## Lattice parameter a and density across a set of crystals of the CsCl type

In the following table, 7 crystals of the CsCl type are compared by their lattice parameter a and density. These values come from calculations with PBE0 in VASP 6.6.1.

```
crystal,a (Å),density (g/cm³)
AlRu,2.98,8.07
HfGe,3.35,11.11
MnSi,2.76,6.57
ZnO,2.65,7.26
BAs,2.87,6.01
MoSe,3.10,9.74
SnO,3.09,7.56
```

As a rough trend, the lattice parameter a is larger for crystals whose density is higher. An exception is ZnO: its density is higher than that of BAs (7.26 g/cm³ against 6.01 g/cm³), yet its lattice parameter a is smaller (2.65 Å against 2.87 Å). The highest density is found for HfGe and the lowest for BAs, with values of 11.11 g/cm³ and 6.01 g/cm³.